**Crystals of space group F-43m: mean nearest-neighbour distance and elastic constant C12**

All mean nearest-neighbour distance and elastic constant C12 values in the following table come from MACE-MPA-0+D3(BJ) calculations in MACE 0.3.16. The table covers 13 crystals of space group F-43m.

```
crystal    mean nearest-neighbour distance (Å)  C12 (GPa)
Mg4SiGeO8                               1.8260      103.1
TiMnIrGe                                2.5939      175.7
HfMnIrGe                                2.6926      188.6
Sc4ZnCdO8                               2.0821      130.7
ZnSO4                                   1.5500       63.3
Mg4HfSiO8                               1.8787      115.4
ZrMnIrGe                                2.7119      181.7
Zn4SiSnO8                               1.8943      149.3
SrMgFeH6                                1.7697       31.9
SnSiO4                                  1.6675       95.2
Mg4TiSiO8                               1.8421      111.3
SiCO4                                   1.4094      159.5
ZnIn4CdO8                               2.1397      114.3
```

The elastic constant C12 ranges from 31.9 GPa for SrMgFeH6 up to 188.6 GPa for HfMnIrGe. As a rule, where the mean nearest-neighbour distance is larger, the elastic constant C12 is higher too.

Not every pair fits. The elastic constant C12 of Mg4TiSiO8 is lower than that of SiCO4 (111.3 GPa against 159.5 GPa), although the mean nearest-neighbour distance of Mg4TiSiO8 is larger (1.8421 Å against 1.4094 Å). Along TiMnIrGe 175.7 GPa, ZrMnIrGe 181.7 GPa, HfMnIrGe 188.6 GPa only one element is replaced, each time by the next one down the same group, and the elastic constant C12 goes up every time.